**Results: defect formation energy and gap between filled and empty levels of point defects in crystals that contain aluminium**

All 15 point defects in crystals that contain aluminium in the table were calculated in Quantum ESPRESSO 7.5 with PBEsol, and the defect formation energy and gap between filled and empty levels given are the resulting values.

| crystal | crystal structure | defect | defect formation energy (eV) | gap between filled and empty levels (eV) |
|---|---|---|---|---|
| AlGa2P3 | P3m1 | Al vacancy (site 2 of 2), cell of 35 atoms | 4.8 | 0.00 |
| Al2Ga3InP6 | Pmm2 | Ga-on-P antisite (site 1 of 6), cell of 24 atoms | 2.5 | 0.00 |
| AlAs | Pa-3 | Al vacancy, cell of 31 atoms | 2.7 | 0.00 |
| GaAlP2 | P3m1 | P interstitial, cell of 37 atoms | 2.6 | 0.00 |
| AlIn3N4 | P3m1 | N vacancy (site 4 of 4), cell of 31 atoms | 1.5 | 0.00 |
| Al3GaAsP3 | Cm | Al vacancy (next to 2 As and 2 P), −1% biaxial strain in the (001) plane, cell of 31 atoms | 4.2 | 0.00 |
| ScAl2GaN4 | Pm | N vacancy (next to 3 Al and 1 Ga), cell of 31 atoms | 5.2 | 0.00 |
| Al4GaInP6 | C222 | Li interstitial, cell of 25 atoms | 0.3 | 0.00 |
| Al2GaInP4 | R3m | P vacancy (next to 1 Al and 3 In), cell of 31 atoms | 2.2 | 0.00 |
| YScAl4N6 | Cm | N vacancy (site 2 of 4), cell of 35 atoms | 4.7 | 0.00 |
| Al2Ga3P4N | R3m | N-on-Al antisite (next to 4 P), cell of 30 atoms | 3.7 | 0.13 |
| AlInSbP | Pmm2 | P-on-In antisite, cell of 32 atoms | 1.6 | 0.18 |
| Al2GaBP3N | Amm2 | O interstitial, cell of 33 atoms | −2.2 | 0.31 |
| LaAlO3 | Imma | O vacancy (site 1 of 2), cell of 39 atoms | 6.3 | 1.23 |
| ScAlO3 | R3c | Al-on-Sc antisite, cell of 40 atoms | 1.8 | 4.68 |

Knowing the defect formation energy of a crystal in this table tells one little about its gap between filled and empty levels.

Defect energies here are for neutral defects, with atoms exchanged with the pure elements.